Debye temperature, Young's modulus and longitudinal speed of sound of crystals of space group P-43m

The Debye temperature, Young's modulus and longitudinal speed of sound given below for 11 crystals of space group P-43m were obtained from PBE calculations performed with the unnamed plane-wave code.

| crystal | elastic Debye temperature (K) | Young's modulus (GPa) | longitudinal speed of sound (km/s) |
|---|---|---|---|
| ZnHg3Se4 | 164.27 | 43.16 | 3.1 |
| LuSc3Au4Sn4 | 250.80 | 111.80 | 4.0 |
| Mg3ZnSe4 | 251.56 | 48.04 | 4.4 |
| Ge5Sn3 | 261.10 | 75.70 | 4.1 |
| In4P3N | 295.45 | 84.06 | 4.7 |
| Ge7Sn | 307.21 | 93.58 | 4.5 |
| In4PN3 | 331.49 | 108.99 | 5.1 |
| Si4GeSn3 | 338.71 | 97.48 | 5.1 |
| Li4Zn4AsP3 | 455.80 | 114.39 | 5.7 |
| Ti4Co4SbAs3 | 464.67 | 215.34 | 6.2 |
| SnC7 | 999.90 | 466.35 | 10.1 |

The Debye temperature and the Young's modulus are positively correlated in this set, in that a higher Debye temperature usually goes together with a higher Young's modulus. The trend does not hold for In4P3N and LuSc3Au4Sn4. The Debye temperature is higher for In4P3N (295.45 K) than for LuSc3Au4Sn4 (250.80 K), but the Young's modulus of In4P3N, 84.06 GPa, is lower than the 111.80 GPa of LuSc3Au4Sn4. The Young's modulus ranges from 43.16 GPa for ZnHg3Se4 to 466.35 GPa for SnC7.